We ran PET-OMat-S in UPET on 15 films that contain nickel. What came out is the surface energy and mean nearest-neighbour distance you see in the table.

```
crystal           crystal structure    film  surface energy (J/m²)  mean nearest-neighbour distance (Å)
SrNiCuAs2(100)                I-4m2   8.3 Å                   0.75                               2.5134
Co3Ni2Pt(001)              I4_1/amd  10.5 Å                   2.51                               2.4937
LaNi2P2(100)                 I4/mmm   6.0 Å                   1.20                               2.3696
Ta2Ni3(100)                  P4/nmm   4.7 Å                   2.83                               2.5228
Al2NiRu(110)                 P4/mmm   4.2 Å                   1.96                               2.4904
CoNiSi4(100)                   C2/m  18.5 Å                   1.30                               2.3073
Ga3Ni2(0001)                  P-3m1   4.9 Å                   1.24                               2.4964
Ni2Pd3PtSi3(010)               Amm2  15.9 Å                   1.75                               2.3633
Co2NiSiGe(11-20)               P3m1   7.6 Å                   1.67                               2.3239
NiPtSiGe(110)                  P4mm   9.4 Å                   0.67                               2.4221
TiAlCoNi(110)                  P4mm   8.3 Å                   1.63                               2.4506
NiSiAs(110)            half-Heusler   7.9 Å                   0.65                               2.3684
Al2CoNi(110)                 P4/mmm   6.1 Å                   1.77                               2.4429
MnFeNi(110)                    I4mm   3.5 Å                   2.24                               2.4306
CoNiSiGe(010)                Pmn2_1  15.8 Å                   1.85                               2.3167
```

The mean nearest-neighbour distance runs from 2.3073 Å for CoNiSi4(100) up to 2.5228 Å for Ta2Ni3(100). In this set of crystals, the surface energy and the mean nearest-neighbour distance don't show a clear connection.